This entry collects calculated values of the work function and mean nearest-neighbour distance for 10 films with (001) faces that contain gold. All calculations were carried out in the unnamed code at the PBEsol level.

| crystal | crystal structure | film | work function (eV) | mean nearest-neighbour distance (Å) |
|---|---|---|---|---|
| AuO(001) | C2/c | 7.7 Å | 5.91 | 1.97 |
| BeAu(001) | P2_13 | 4.7 Å | 4.86 | 2.32 |
| AuSn4(001) | Ccce | 6.5 Å | 4.06 | 2.70 |
| InAu3Sb2(001) | I4/mmm | 8.6 Å | 4.63 | 2.74 |
| Au2Pd(001) | I4/mmm | 6.0 Å | 5.33 | 2.78 |
| AlInAu(001) | – | 9 Å, In at the surface | 3.97 | 2.78 |
| AlAuHg(001) | – | 9 Å, Hg at the surface | 4.62 | 2.80 |
| Y5Sc10Au3Te12(001) | – | 9 Å, Sc at the surface | 3.49 | 2.84 |
| Y5AuTe4(001) | – | 9 Å, Y at the surface | 3.21 | 2.92 |
| Gd10Y5Au3Te12(001) | – | 9 Å, Gd at the surface | 3.16 | 2.93 |

At the upper end of the mean nearest-neighbour distance values stands Gd10Y5Au3Te12(001), with 2.93 Å. At the lower end stands AuO(001), with 1.97 Å. For most pairs of crystals in the table, the one with the larger mean nearest-neighbour distance has the smaller work function. One departure from this pattern concerns Au2Pd(001) and AuSn4(001). The mean nearest-neighbour distance of Au2Pd(001) is larger (2.78 Å against 2.70 Å), while its work function is larger (5.33 eV against 4.06 eV).